GPAW 26.7.0 calculations at the MS2 level gave the band gap and formation energy of the 14 crystals that contain gallium listed here.

```
crystal       structure  band gap (eV)  formation energy (eV/atom)
GaAlP2            I-42d           1.98                      -0.591
Ga2CdTe4            I-4           1.50                      -0.357
Be2GaN2Cl         P-6m2           1.06                      -0.493
TaGaPt     half-Heusler           1.02                      -0.579
GaIn2AsP2          Imm2           0.94                      -0.281
GaIn2BP4          P-4m2           0.88                      -0.074
GaCuO2         P6_3/mmc           0.76                      -1.319
Ga4SbAs3          P-43m           0.38                      -0.265
LiGa2            P6/mmm           0.00                      -0.235
Ga4C              Pm-3m           0.00                       0.681
GaB3Sb4           P-43m           0.00                       0.345
GaP           rock salt           0.00                       0.013
CaGa2            P6/mmm           0.00                      -0.481
GaP           NiAs type           0.00                       0.036
```

Crystals with a larger band gap mostly have a lower formation energy. One exception: Ga2CdTe4 has a larger band gap than GaCuO2 (1.50 eV against 0.76 eV), while its formation energy is higher (-0.357 eV/atom against -1.319 eV/atom). Likewise, GaIn2BP4 has a larger band gap than CaGa2 (0.88 eV against 0.00 eV), while its formation energy is higher: -0.074 eV/atom against -0.481 eV/atom.